### Computed density and volume per atom of selected crystals of space group P-3m1

Calculations with PBE in the unnamed plane-wave code supplied the density and volume per atom shown below for 18 crystals of space group P-3m1. Mean atomic masses are derived from the formulae, not from the calculations.

| crystal | density (g/cm³) | volume per atom (Å³) | mean atomic mass (u) |
|---|---|---|---|
| Hf2B | 12.4 | 16.4 | 123 |
| RhMo5 | 10.4 | 15.6 | 97 |
| TlHg3S2 | 9.3 | 26.0 | 145 |
| Ti2WN3 | 9.1 | 9.8 | 54 |
| NaTaO | 8.1 | 15.0 | 73 |
| Rh3N2 | 7.3 | 15.3 | 67 |
| HfTi5N6 | 7.0 | 10.0 | 42 |
| NbSn2Te3 | 6.8 | 29.1 | 119 |
| Sn3Se2 | 6.2 | 27.5 | 103 |
| Zr2B3 | 5.4 | 13.2 | 43 |
| Cr2AlC | 5.3 | 11.3 | 36 |
| Ga3F2 | 5.1 | 16.2 | 49 |
| Pd3PtS8 | 4.5 | 23.5 | 64 |
| Sc2Al3As3 | 4.1 | 20.2 | 49 |
| Al2BSe | 3.9 | 15.3 | 36 |
| Mg3Te2 | 3.9 | 28.3 | 66 |
| Zn2Si3N3 | 3.5 | 15.4 | 32 |
| B2Cl3 | 2.3 | 18.3 | 26 |

On the whole, the mean atomic mass is higher where the density is higher. Compared with Mg3Te2, HfTi5N6 has the higher density (7.0 g/cm³ against 3.9 g/cm³) and yet the lower mean atomic mass (42 u against 66 u). The atoms of Mg3Te2 are heavier than those of HfTi5N6, yet Mg3Te2 is less dense. The explanation is the volume per atom, 28.3 Å³ for Mg3Te2 and 10.0 Å³ for HfTi5N6. Density being mean atomic mass divided by volume per atom, the additional room outweighs the heavier atoms.